A look at mean nearest-neighbour distance and density in crystals that contain aluminium

Calculations with rev-vdW-DF2, run in VASP, supplied the mean nearest-neighbour distance and density of the 11 crystals that contain aluminium collected in the table below. One column stands apart: the mean atomic mass is read off the formula, not obtained from the calculations.

```json
[
  {"crystal": "LiAl3 (Cu3Au type)", "mean nearest-neighbour distance (Å)": 2.8443, "mean atomic mass (u)": 22.0, "density (g/cm³)": 2.242},
  {"crystal": "AlIrSb2O6 (Pmm2)", "mean nearest-neighbour distance (Å)": 1.9724, "mean atomic mass (u)": 55.9, "density (g/cm³)": 7.688},
  {"crystal": "Ta2Al3Ni (P6_3/mmc)", "mean nearest-neighbour distance (Å)": 2.5768, "mean atomic mass (u)": 83.6, "density (g/cm³)": 9.469},
  {"crystal": "Al3Ga3Sb2N4 (P3m1)", "mean nearest-neighbour distance (Å)": 2.1553, "mean atomic mass (u)": 49.1, "density (g/cm³)": 5.190},
  {"crystal": "AlBP2 (Amm2)", "mean nearest-neighbour distance (Å)": 1.9635, "mean atomic mass (u)": 24.9, "density (g/cm³)": 2.163},
  {"crystal": "AlGaB2P4 (Imm2)", "mean nearest-neighbour distance (Å)": 2.0968, "mean atomic mass (u)": 30.3, "density (g/cm³)": 2.501},
  {"crystal": "Al2GaSb3As4P2 (Cm)", "mean nearest-neighbour distance (Å)": 2.5004, "mean atomic mass (u)": 70.9, "density (g/cm³)": 4.835},
  {"crystal": "AlGaB2As4 (Pmm2)", "mean nearest-neighbour distance (Å)": 2.2831, "mean atomic mass (u)": 52.3, "density (g/cm³)": 4.605},
  {"crystal": "AlB3Sb2N2 (Pmm2)", "mean nearest-neighbour distance (Å)": 1.6980, "mean atomic mass (u)": 41.4, "density (g/cm³)": 4.568},
  {"crystal": "GaAlN2 (Pmma)", "mean nearest-neighbour distance (Å)": 1.8144, "mean atomic mass (u)": 31.2, "density (g/cm³)": 3.331},
  {"crystal": "Ti3NbAl12 (Im-3m)", "mean nearest-neighbour distance (Å)": 2.7937, "mean atomic mass (u)": 35.0, "density (g/cm³)": 3.711}
]
```

In most cases, the crystals with the higher density are also the ones with the higher mean atomic mass. The trend does not always hold. LiAl3 has a higher density than AlBP2 (2.242 g/cm³ against 2.163 g/cm³), yet its mean atomic mass is lower: 22.0 u compared with 24.9 u. The lower density of AlBP2 despite its heavier atoms follows from how much space they fill. Each atom takes up 19.14 Å³ on average, whereas in LiAl3 it is 16.27 Å³, and this difference decides the comparison. The highest density in the table belongs to Ta2Al3Ni, at 9.469 g/cm³, while AlBP2 sits at the other end with 2.163 g/cm³.